For 12 crystals of space group R-3m, the table gives the elastic constant C12 and elastic constant C44. These are calculated values, obtained with MACE-MPA-0 in MACE.

| crystal | C12 (GPa) | C44 (GPa) |
|---|---|---|
| TiNbO4 | 161.94 | 138 |
| Hf3V2N5 | 163.09 | 118 |
| TaNb2CrN4 | 228.94 | 116 |
| ZrVN2 | 153.66 | 108 |
| TiMo3 | 192.42 | 105 |
| Y2In3N5 | 98.21 | 65 |
| MgZn4O5 | 125.62 | 59 |
| KGaO2 | 87.74 | 49 |
| ZnPbS2 | 72.91 | 25 |
| AuPO2 | 63.14 | 21 |
| MgTl2N2 | 64.03 | 18 |
| BaPbO2 | 22.59 | 3 |

Of all entries, TiNbO4 has the highest elastic constant C44 (138 GPa) and BaPbO2 has the lowest elastic constant C44 (3 GPa). As a rough rule in this set, the higher the elastic constant C44, the higher the elastic constant C12, with some pairs breaking the pattern. The trend does not hold for TiNbO4 compared with TaNb2CrN4. Although TiNbO4 has the higher elastic constant C44, 138 GPa against 116 GPa, its elastic constant C12 of 161.94 GPa is lower than the 228.94 GPa of TaNb2CrN4.